## Computed values for point defects in crystals that contain tellurium: distance to the site's neighbours, maximum gap near the Fermi level and change in volume per atom

Here is what I got for 6 point defects in crystals that contain tellurium. The table lists their distance to the site's neighbours, maximum gap near the Fermi level and change in volume per atom, all calculated with PBE+D3 in CP2K.

```
crystal   crystal structure                      defect  mean distance to neighbours (Å)  max. gap near the Fermi level (eV)  change in volume (%)
ZnTe            zinc blende   I-doped, cell of 32 atoms                            2.871                                1.11                   1.8
ZnSnTe2                 R3m  Hg-doped, cell of 28 atoms                            2.816                                0.40                   1.3
Sb2Te2S                  P1  Bi-doped, cell of 30 atoms                            2.840                                0.30                   1.1
CdTe            zinc blende  Bi-doped, cell of 32 atoms                            2.842                                0.42                   0.3
Sb2Te3                 R-3m                    7.14% Mg                            3.028                                0.20                  -1.0
Cs2TeCl6              Fm-3m  Ba-doped, cell of 36 atoms                            3.549                                2.51                  -3.7
```

I-doped ZnTe has the largest change in volume per atom in the table at 1.8 %, and Ba-doped Cs2TeCl6 has the smallest change in volume per atom at -3.7 %. Crystals with a larger distance to the site's neighbours mostly have a smaller change in volume per atom, though not in every case. One case that doesn't fit is I-doped ZnTe compared with Bi-doped Sb2Te2S. The distance to the site's neighbours of I-doped ZnTe is 2.871 Å and that of Bi-doped Sb2Te2S is 2.840 Å, but the change in volume per atom of I-doped ZnTe (1.8 %) is larger than the 1.1 % of Bi-doped Sb2Te2S.